Point defects in crystals that contain tin: calculated gap between filled and empty levels, defect formation energy and outward shift of the neighbours

Below are calculated values of the gap between filled and empty levels, defect formation energy and outward shift of the neighbours for 9 point defects in crystals that contain tin, obtained with PBE in the unnamed plane-wave code.

```
crystal	crystal structure	defect	gap between filled and empty levels (eV)	defect formation energy (eV)	mean outward shift of neighbours (Å)
TiSn3O8	C222	Ti-on-Sn antisite (site 1 of 2), cell of 36 atoms	2.42	-4.1	-0.1
SiGe4Sn	P3m1	Sn-on-Si antisite, cell of 54 atoms	0.00	-0.1	0.2
Si6GeSn	P-42m	Si-on-Ge antisite, cell of 32 atoms	0.17	0.0	0.0
Na2CoSnO4	C2/m	Co vacancy, cell of 31 atoms	0.00	0.5	0.2
Cu2HgSnSe4	I-42m	Se-on-Sn antisite, cell of 32 atoms	0.00	2.0	0.0
Si7Ge4Sn	Cm	Si vacancy (site 3 of 7), cell of 23 atoms	0.05	2.0	0.1
Sn2SeS3	–	S-on-Sn antisite (next to 4 S and 2 Se), sheet, cell of 36 atoms	1.18	2.7	-0.1
TiPtSn	half-Heusler	Pt vacancy, cell of 23 atoms	0.50	3.5	-0.1
Zr2Sn2SeS7	Cm	Zr vacancy (next to 5 S and 1 Se), cell of 23 atoms	0.70	5.5	-0.2
```

Averaged over the 3 crystals that contain germanium, the gap between filled and empty levels is 0.07 eV, whereas the remaining crystals average 0.80 eV. The outward shift of the neighbours and the gap between filled and empty levels broadly move in opposite directions: a larger outward shift of the neighbours usually comes with a smaller gap between filled and empty levels. A counterexample is the Ti-on-Sn antisite in TiSn3O8, whose outward shift of the neighbours (−0.1 Å) is larger than that of the Zr vacancy in Zr2Sn2SeS7 (−0.2 Å) but whose gap between filled and empty levels (2.42 eV) is larger than the value for the Zr vacancy in Zr2Sn2SeS7 (0.70 eV).

The defects are neutral, and their energies are for atoms exchanged with the pure elements.